This page collects the calculated elastic constant C33, elastic constant C44 and minimum optical phonon frequency of 14 crystals that contain cobalt, obtained with PET-OMat-S in UPET.

```
crystal      structure  C33 (GPa)  C44 (GPa)  min. optical phonon at Γ (cm⁻¹)
TiAl5Co         P4/mmm        204      68.56                           176.45
TiCoRu3Si10        R3m        279      86.96                            59.35
CoPt         NiAs type        345      77.62                            66.39
Co6NiIr          P-6m2        344      84.26                           106.79
AlCoRu            I4mm        239     144.30                           201.35
Zr3Co3SiGe2      P-62m        252     110.94                            62.56
SrCoF6            R-3m        127      19.90                           -62.23
Co2PtSi6         P-3m1        206      53.21                            71.27
Fe2CoPd         I4/mmm        218      84.02                           118.31
Fe4CoNi2Pt        P4mm        258      91.77                            82.01
Co2As           P4/nmm        357      18.48                            86.54
Li2MnCoP2        P-4m2        105      35.69                           221.52
TiCo3Rh3Mo        P4mm        333     161.94                           139.72
Ga2Co           P4/mmm        222      48.93                           105.53
```

In this table, minimum optical phonon frequency and elastic constant C33 show no clear relation. The highest minimum optical phonon frequency belongs to Li2MnCoP2 at 221.52 cm⁻¹, the lowest minimum optical phonon frequency to SrCoF6 at -62.23 cm⁻¹. Compare Co6NiIr and Ga2Co: nearly equal minimum optical phonon frequency (106.79 cm⁻¹, 105.53 cm⁻¹), clearly different elastic constant C33 (344 GPa, 222 GPa).

In this table a negative frequency denotes an imaginary mode. Its presence means the structure is unstable as given.